# Outward shift of the neighbours and defect formation energy for point defects in crystals that contain tellurium

Given below: outward shift of the neighbours and defect formation energy of 9 point defects in crystals that contain tellurium. All values were calculated with PET-MAD-S 1.6+D3(BJ), using UPET.

| crystal | crystal structure | defect | mean outward shift of neighbours (Å) | defect formation energy (eV) |
|---|---|---|---|---|
| CsRbTeSe4 | Cm | Te-on-Se antisite (site 1 of 2), cell of 28 atoms | 0.064 | 0.203 |
| Bi3SbTe5Se | Cm | Bi vacancy (site 2 of 3), cell of 29 atoms | −0.002 | 2.017 |
| Te | P3_221 | Te vacancy, +1.6% biaxial strain in the (0001) plane, cell of 26 atoms | −0.494 | 1.024 |
| Sb4Te5S | P1 | Sb-on-Te antisite (site 2 of 5), cell of 30 atoms | −0.088 | 0.658 |
| In2TeSe | P3m1 | Se vacancy (site 2 of 2), cell of 31 atoms | −0.280 | 3.067 |
| Mo4Te2Se3S3 | Pm | Mo vacancy (site 1 of 4), cell of 23 atoms | 0.054 | 5.100 |
| MgZn6Te7 | R3m | Zn vacancy (site 5 of 6), cell of 41 atoms | −0.148 | 2.525 |
| Al4TeSe2S | P3m1 | S vacancy, cell of 31 atoms | −0.170 | 4.551 |
| Bi3SbTe6 | R3m | Bi vacancy (site 1 of 3), cell of 29 atoms | −0.045 | 2.353 |

The outward shift of the neighbours is largest for the Te-on-Se antisite in CsRbTeSe4 (0.064 Å) and smallest for the Te vacancy in Te (−0.494 Å). Defect formation energy and outward shift of the neighbours appear unrelated in these data. Defect energies are given for neutral defects, with atoms exchanged with the pure elements.